### Density and volume per atom of crystals of three elements

The table below collects the density and volume per atom for 8 crystals of three elements, computed with rigid-ion Morse in LAMMPS. Keep in mind that the mean atomic mass is not an output of the calculations, because the formula fixes it.

```
crystal	mean atomic mass (u)	density (g/cm³)	volume per atom (Å³)
MgSnO3 (Cmcm)	38	5.77	10.99
MgSnO3 (Cm)	38	5.64	11.25
MgZn2O3 (P3m1)	34	4.76	11.80
TiSn3O8 (P3m1)	44	2.68	27.46
MgCoO2 (Cm)	29	3.98	12.02
Ti3SiO8 (P3m1)	25	1.92	21.61
Sr3Zr2O7 (I4/mmm)	46	5.07	15.22
MgZn7O8 (Pm)	38	5.42	11.68
```

There's a trend here: go to a higher density and the volume per atom tends to be smaller. Not every pair fits. With 2.68 g/cm³, TiSn3O8 has a higher density than Ti3SiO8 (1.92 g/cm³), and still its volume per atom of 27.46 Å³ is larger than that of Ti3SiO8, 21.61 Å³. Even with the larger volume per atom, TiSn3O8 comes out denser than Ti3SiO8. Its atoms are heavier on average (44 u against 25 u), and with density being mean atomic mass over volume per atom, that is what does it. If we take just the 5 crystals that contain magnesium, their volume per atom averages 11.55 Å³, against 21.43 Å³ for the other crystals.